Gap between filled and empty levels and change in volume per atom computed for sulfur-doped crystals

The table below gives the gap between filled and empty levels and change in volume per atom of 19 sulfur-doped crystals. All values come from r2SCAN+rVV10 calculations carried out in the unnamed plane-wave code.

```
crystal     crystal structure                     defect  gap between filled and empty levels (eV)  change in volume (%)
CaF2                 fluorite  S-doped, cell of 48 atoms                                      0.00                 3.388
Sc2InN3                 P-3m1  S-doped, cell of 24 atoms                                      0.00                 4.248
Ga2AsP                    R3m  S-doped, cell of 32 atoms                                      0.00                 0.379
Si2Ge3SnN8                 Pm  S-doped, cell of 28 atoms                                      0.00                 4.362
CdGeP2                  I-42d  S-doped, cell of 32 atoms                                      0.00                 0.654
PbO2                     Pa-3  S-doped, cell of 48 atoms                                      0.08                 1.567
WMo2Te4Se2               P3m1  S-doped, cell of 63 atoms                                      0.69                −0.550
GeBi4Te7                P-3m1  S-doped, cell of 36 atoms                                      0.73                −0.963
InCuO2                   R-3m  S-doped, cell of 28 atoms                                      0.75                 3.626
InSe                      R3m  S-doped, cell of 28 atoms                                      0.83                −0.699
ThSeO                  P4/nmm  S-doped, cell of 24 atoms                                      1.20                −0.824
GeSe2                   I-42d  S-doped, cell of 48 atoms                                      1.81                −0.375
Sr3Ti2O7               I4/mmm  S-doped, cell of 48 atoms                                      1.86                 2.659
YVO4                   I4_1/a  S-doped, cell of 24 atoms                                      1.87                 4.639
Al4CdP4Se                 R3m  S-doped, cell of 40 atoms                                      1.90                −0.616
BaTiO3                   Amm2  S-doped, cell of 40 atoms                                      2.31                 4.088
Ga4GeO8                  C2/m  S-doped, cell of 39 atoms                                      2.86                 1.429
Ca2SiO4                I4/mmm  S-doped, cell of 35 atoms                                      4.23                 6.020
BaAl2O4                P6_322  S-doped, cell of 42 atoms                                      4.28                 4.270
```

The gap between filled and empty levels does not follow the change in volume per atom in any evident way here. If we separate the 9 crystals that contain oxygen from the rest, their mean gap between filled and empty levels is 2.16 eV, against 0.60 eV for the remainder.